# Computed minimum direct gap, ionisation energy and electron affinity across films with (010) faces

The table below lists minimum direct gap, ionisation energy and electron affinity for 9 films with (010) faces, all calculated with optB88-vdW in CP2K.

| crystal | crystal structure | film | minimum direct gap (eV) | ionisation energy (eV) | electron affinity (eV) |
|---|---|---|---|---|---|
| LaCO(010) | C2/m | 4.0 Å | 3.69 | 5.2 | 1.6 |
| ZrTiO4(010) | P2_12_12 | 12.8 Å | 2.69 | 6.9 | 4.2 |
| HfSnO4(010) | – | 7 Å, O at the surface | 2.26 | 8.1 | 5.9 |
| CsI3(010) | Pnma | 10.2 Å | 1.54 | 5.9 | 4.3 |
| Al4SbAs2P(010) | Cm | 8.1 Å | 1.50 | 5.3 | 4.1 |
| SnS(010) | Pnma | 8.0 Å | 1.12 | 5.1 | 4.0 |
| RbAuI3(010) | C2/m | 11.8 Å | 0.63 | 6.0 | 5.4 |
| Si3Sn(010) | Fmm2 | 19.3 Å, H-capped | 0.62 | 4.5 | 4.0 |
| PtI2(010) | P2_1/c | 12.8 Å | 0.50 | 5.8 | 5.4 |

The highest ionisation energy in the table belongs to HfSnO4(010) at 8.1 eV, and the lowest to Si3Sn(010) at 4.5 eV. In general, a higher ionisation energy comes with a larger electron affinity in this table.

Not every crystal follows the trend. For ZrTiO4(010) the ionisation energy is 6.9 eV, higher than the 5.8 eV of PtI2(010), and still its electron affinity (4.2 eV) is smaller than that of PtI2(010) (5.4 eV). For the 3 entries that contain oxygen, the mean ionisation energy comes to 6.7 eV. The remaining crystals average 5.4 eV.